# Crystals of space group R3m: volume per atom and band gap

This table covers 13 crystals of space group R3m. It shows the volume per atom and band gap of each. The values were computed with LDA, using GPAW.

\begin{tabular}{lrr}
\hline
crystal & volume per atom (Å³) & band gap (eV) \\
\hline
Li2Zn2AlSb & 17.476 & 0.000 \\
CuSiBiS & 21.882 & 0.000 \\
ZrHfC & 15.943 & 0.000 \\
GaSbTeSe2 & 24.385 & 0.000 \\
InTe & 33.304 & 0.167 \\
InSbTeSe2 & 26.255 & 0.183 \\
AlSbTeSe2 & 24.568 & 0.200 \\
Si3Ge & 20.329 & 0.397 \\
Al2TeSe & 26.740 & 0.831 \\
ZnSiN2 & 10.138 & 0.964 \\
Ga2AsP & 21.163 & 0.975 \\
Zn4CdSe2S3 & 20.672 & 1.247 \\
Ga2O3 & 10.301 & 1.810 \\
\hline
\end{tabular}

In the series AlSbTeSe2 0.200 eV, GaSbTeSe2 0.000 eV, InSbTeSe2 0.183 eV, one element moves down its group. The band gap neither rises nor falls all the way. No clear link between the band gap and the volume per atom appears in this table.